The following data cover 8 crystals of space group Cmmm. Their density of states near the Fermi level and Fermi velocity were calculated with PBE, using FLEUR. The mean atomic mass is not a calculated result but follows from the formula.

```
crystal  DOS within 0.2 eV of the Fermi level (states/eV per atom)  mean atomic mass (u)  mean Fermi velocity (×10⁵ m/s)
S                                                            0.462                 32.06                            14.6
NbW                                                          0.659                138.37                             7.2
ReMo                                                         0.923                141.08                             6.9
TaW                                                          0.763                182.39                             6.3
VW                                                           0.910                117.39                             4.9
ZrHf                                                         1.634                134.86                             3.5
TiTa3                                                        1.666                147.68                             3.3
FeCo2Ni                                                      0.928                 58.10                             2.9
```

At 14.6 ×10⁵ m/s, the Fermi velocity of S is the highest in the table. The Fermi velocity of FeCo2Ni, at 2.9 ×10⁵ m/s, is the lowest. Crystals with a higher Fermi velocity tend to have a lower density of states near the Fermi level. Compare ReMo with TaW: the Fermi velocity is 6.9 ×10⁵ m/s for ReMo and 6.3 ×10⁵ m/s for TaW, so higher for ReMo, whereas the density of states near the Fermi level of ReMo, 0.923 states/eV per atom, is higher than that of TaW, 0.763 states/eV per atom.